A comparison of mean nearest-neighbour distance and density in crystals that contain tin

Using VASP with HSE06, the mean nearest-neighbour distance and density were calculated for 10 crystals that contain tin, and the results are collected in the table below. The mean atomic mass is included for comparison. It is found from the formula rather than from the calculations.

| crystal | structure | mean nearest-neighbour distance (Å) | mean atomic mass (u) | density (g/cm³) |
|---|---|---|---|---|
| TiSnO4 | I4_1md | 1.97 | 38.43 | 5.701 |
| ZrSnO4 | P-42_1m | 2.07 | 45.66 | 6.093 |
| Ba2ZrSnO6 | Fm-3m | 2.24 | 58.06 | 6.717 |
| ZnCuAgSnSe4 | C2 | 2.49 | 83.92 | 5.573 |
| SrSnS3 | cubic perovskite | 2.70 | 60.50 | 4.062 |
| CaSnO3 | cubic perovskite | 2.18 | 41.36 | 5.296 |
| SnTe | R3m | 3.10 | 123.16 | 6.305 |
| ZnAg2SnS4 | I-42m | 2.43 | 66.01 | 4.728 |
| Sn2PbSe3 | P-3m1 | 3.02 | 113.59 | 6.763 |
| Sn2TeS3 | R-3m | 2.63 | 76.87 | 4.888 |

SnTe has the largest mean nearest-neighbour distance in the table (3.10 Å), while the smallest mean nearest-neighbour distance belongs to TiSnO4 (1.97 Å). There is a general tendency for the mean nearest-neighbour distance and the mean atomic mass to rise together, so a larger mean nearest-neighbour distance usually comes with a higher mean atomic mass. An exception is SrSnS3: its mean nearest-neighbour distance is larger than that of ZnCuAgSnSe4 (2.70 Å against 2.49 Å), yet its mean atomic mass is lower (60.50 u against 83.92 u).